### Elastic constant C13, elastic constant C33 and density for a set of crystals of space group P6_3/mmc

The elastic constant C13, elastic constant C33 and density in the following table are calculated values. They were obtained with PBE in the unnamed code for 8 crystals of space group P6_3/mmc.

```
crystal  C13 (GPa)  C33 (GPa)  density (g/cm³)
Na2Se        12.90      26.90            2.951
RbNiCl3       6.54      49.76            3.178
La2Pb        26.37      77.93            8.053
GaInS3       41.20     126.61            4.271
ScIn3C3      51.53     158.82            6.403
CuInS2       44.53     196.99            4.267
ScGa3C3      57.48     242.55            5.584
WMoN2       216.66     753.82           12.571
```

As a tendency, a crystal with a higher density also has a higher elastic constant C13. La2Pb and CuInS2 go against this tendency. The density is 8.053 g/cm³ for La2Pb and 4.267 g/cm³ for CuInS2, so it is higher for La2Pb, but the elastic constant C13 of La2Pb is lower: 26.37 GPa compared with 44.53 GPa. The highest density in the table belongs to WMoN2 and the lowest density to Na2Se.